A survey of crystals of space group P-3m1 that contain tin: computed shear modulus and elastic constant C12

The table below collects the shear modulus and elastic constant C12 of 17 crystals of space group P-3m1 that contain tin, all of which were calculated at the PET-OMat-S level with UPET.

```
crystal      shear modulus (GPa)  C12 (GPa)
Ti4Sn2CN                      78      71.91
Cr4Sn2CN                      50      90.83
Mn2CdSnO6                     44     110.53
In2Pd9Sn                      40     112.41
Co5AuSn6                      37      64.63
Ni3CuAu2Sn6                   37      74.10
CoCuSn2                       35      89.18
ZnNiSn2                       31      57.96
CoCu5Sn6                      30      72.66
CdNiSn2                       28      42.87
SnPb2S3                       27      30.70
CoAgSn2                       26      67.81
Sn2PbSe2S                     23      27.98
SnPb2Se3                      23      23.64
CuAu2Pt3Sn6                   22      79.53
SrSi2Sn2                      21      47.64
Cd2SnTe2Se                    21      32.56
```

In most of these crystals a higher shear modulus is matched by a higher elastic constant C12, although this holds as a tendency rather than a rule. A counterexample is provided by ZnNiSn2, whose shear modulus is higher than that of CuAu2Pt3Sn6 (31 GPa against 22 GPa) while its elastic constant C12 is lower (57.96 GPa against 79.53 GPa).